Maximum atomic spin moment, work function and density of states near the Fermi level for films with (11-20) faces that contain nickel

For 11 films with (11-20) faces that contain nickel, maximum atomic spin moment, work function and density of states near the Fermi level were calculated with r2SCAN, using VASP 6.6.1. Before these calculations, each structure was relaxed with PBEsol.

```
crystal	crystal structure	film	max. spin moment of an atom (μB)	work function (eV)	DOS within 0.2 eV of the Fermi level (states/eV per atom)
Ni(11-20)	hcp	7.3 Å	0.883	4.18	1.11
CoNi(11-20)	WC type	8.6 Å	2.093	4.41	0.96
NiPd(11-20)	WC type	8.0 Å	1.074	4.53	0.92
Ni3Cu2Ru(11-20)	–	7 Å, Ru at the surface	2.088	4.35	0.88
Ni3Cu2Pt(11-20)	–	7 Å, Pt at the surface	0.851	4.83	0.87
NiPt(11-20)	WC type	8.0 Å	1.072	4.88	0.86
FeNiPt(11-20)	P3m1	4.0 Å	3.194	4.52	0.85
CoNiCu(11-20)	P3m1	4.9 Å	2.023	4.43	0.84
NiCu(11-20)	–	7 Å, Cu at the surface	0.687	4.33	0.75
FeNi(11-20)	WC type	6.2 Å	3.162	4.16	0.67
NiCu3(11-20)	R-3m	5.0 Å	0.672	4.33	0.50
```

Of all crystals here, NiPt(11-20) has the largest work function and FeNi(11-20) the smallest. The work function does not follow the density of states near the Fermi level in any clear way here. Among the 3 crystals that contain platinum, the mean work function is 4.74 eV. Among the others it is 4.34 eV.